Calculated mean nearest-neighbour distance and density of crystals that contain aluminium

Listed here are 20 crystals that contain aluminium with their mean nearest-neighbour distance and density. The values come from calculations with PBEsol, run in the unnamed plane-wave code. Mean atomic masses in the table come directly from the formulas, not from the calculations.

```
crystal            mean atomic mass (u)  mean nearest-neighbour distance (Å)  density (g/cm³)
AlN (NiAs type)                    20.5                                 2.04              4.0
Al4CoNi (P4/mmm)                   37.6                                 2.43              4.2
Al5InPN5 (P3m1)                    29.2                                 1.93              3.9
Y2AlGaPt8 (Cmmm)                  152.9                                 2.63             14.7
Al7Cu (Fm-3m)                      31.6                                 2.79              3.4
Al3Cu2Sn (Fmm2)                    54.5                                 2.58              5.7
NaMgAlS3 (C2/c)                    28.4                                 2.33              2.3
NbAl (P-3m1)                       59.9                                 2.82              5.9
Ta3Al5 (P4/mmm)                    84.7                                 2.79              8.8
Al3In2As5 (Imm2)                   68.5                                 2.48              4.6
Al3Ru2 (I4/mmm)                    56.6                                 2.54              7.0
Al3NiRhIr (P4mm)                   72.5                                 2.53              9.4
AlInSn4N2 (P-6m2)                  80.6                                 2.58              6.9
ScAl2GaO6 (I-42m)                  26.5                                 1.89              4.7
ZnAl2Se4 (I-42m)                   62.2                                 2.42              4.4
LiAlO2 (I-42d)                     16.5                                 1.83              2.7
Hf2Al3Rh (R-3m)                    90.1                                 2.70              9.1
Zn2AlCu5 (I4/mmm)                  59.4                                 2.55              8.1
AlCdSbTe (R3m)                     97.2                                 2.69              5.1
TiAl3Ni2 (P-3m1)                   41.0                                 2.49              5.1
```

In this set the mean nearest-neighbour distance is largest for NbAl (2.82 Å) and smallest for LiAlO2 (1.83 Å). In most cases, a crystal whose mean atomic mass is higher also has a larger mean nearest-neighbour distance. Al3NiRhIr runs against this tendency: its mean atomic mass of 72.5 u is higher than that of Al7Cu (31.6 u), yet its mean nearest-neighbour distance, 2.53 Å, is smaller than the 2.79 Å of Al7Cu. In the comparison of Y2AlGaPt8 with NbAl, too, the tendency does not hold. With 152.9 u, Y2AlGaPt8 has the higher mean atomic mass of the two (NbAl: 59.9 u), yet its mean nearest-neighbour distance of 2.63 Å is smaller than the 2.82 Å found for NbAl.